Calculated band gaps across crystals that contain nitrogen

Using vdW-DF-C09 in SIESTA, we calculated the band gaps of 10 crystals that contain nitrogen, and the results are listed below. Before these calculations, the crystal structures were relaxed with PBEsol. The column for mean atomic mass is taken from the formula of each crystal, not from the calculations.

```
crystal             band gap (eV)  mean atomic mass (u)
ZrHfN2 (P-6m2)              0.000                    74
CrN (rock salt)             0.000                    33
YAl7N8 (P4/mmm)             0.291                    24
ScAlN2 (P3m1)               3.237                    25
Sc2AgSiN4 (P-6m2)           0.000                    35
Y2Sc3N5 (I4/mmm)            0.000                    38
Zr3Hf2SiCN3 (Imm2)          0.000                    71
Si3N4 (P6_3/m)              4.124                    20
HfSi5N8 (I-4)               3.347                    31
AlB3PN3 (Cm)                0.533                    17
```

In most cases, the crystals with a larger band gap show a lower mean atomic mass. Exceptions exist. For HfSi5N8, the band gap is 3.347 eV and the mean atomic mass 31 u, for YAl7N8 they are 0.291 eV and 24 u, so the band gap of HfSi5N8 is larger while its mean atomic mass is higher.